# Crystals of space group P-42m that contain nitrogen: calculated lattice parameter c and minimum direct gap

The entries of the following table give the lattice parameter c and minimum direct gap of 6 crystals of space group P-42m that contain nitrogen, as computed with PBE in SIESTA.

```
crystal    c (Å)  minimum direct gap (eV)
Al2GaInN4   4.60                    1.851
Y2ScGaN4    4.90                    0.543
ScAl2GaN4   4.61                    3.246
YAl2GaN4    4.74                    2.414
ScGaB2N4    4.50                    2.605
ScGaIn2N4   4.86                    1.312
```

The two ends of the range in lattice parameter c are marked by Y2ScGaN4, with 4.90 Å, and by ScGaB2N4, with 4.50 Å. In these crystals, a larger lattice parameter c generally goes along with a smaller minimum direct gap. Comparing ScAl2GaN4 with Al2GaInN4 shows a departure from the tendency: ScAl2GaN4 has the larger lattice parameter c (4.61 Å versus 4.60 Å) but the larger minimum direct gap (3.246 eV versus 1.851 eV).

Whether all of these crystals can be made is not something calculations of this kind can show, and some exist only on paper.